Calculated values of net spin moment per atom and mean nearest-neighbour distance for 15 films with (110) faces are given below. All runs used PBE in the unnamed plane-wave code.

```
crystal,crystal structure,film,net moment per atom (μB),mean nearest-neighbour distance (Å)
Mn2In4Te3Se3(110),–,"9 Å, Mn at the surface",0.784,2.8611
Ti2AlGa(110),–,"8 Å, Ga at the surface",0.115,2.7833
Mn2AlGa(110),Pmmm,13.0 Å,1.293,2.6187
CoAu(110),P4/mmm,7.8 Å,0.946,2.5747
FeNi(110),P4/mmm,7.0 Å,1.713,2.4729
Al2CoCu(110),P4/mmm,10.2 Å,0.112,2.4710
Al2CoNi(110),–,"10 Å, Al at the surface",0.063,2.4410
Al6Co5Ni5Cu4(110),–,"10 Å, Cu at the surface",0.164,2.4376
MnFe2Co3(110),–,"12 Å, Mn at the surface",2.327,2.4198
Co2Ni(110),–,"8 Å, Ni at the surface",1.365,2.4153
NaCr2S4(110),P2/m,14.9 Å,0.714,2.3950
ZrHfCrN3(110),I4mm,6.7 Å,0.476,2.1339
K2MgMnF6(110),C2/m,6.2 Å,0.500,2.0813
Hf3V3S4O8(110),–,"7 Å, S at the surface",0.167,2.0043
Cu2P2O7(110),C2/m,10.4 Å,0.178,1.6129
```

No clear tendency linked the mean nearest-neighbour distance to the net spin moment per atom among these crystals. MnFe2Co3(110) came out with the largest net spin moment per atom (2.327 μB), while Al2CoNi(110) had the smallest net spin moment per atom (0.063 μB).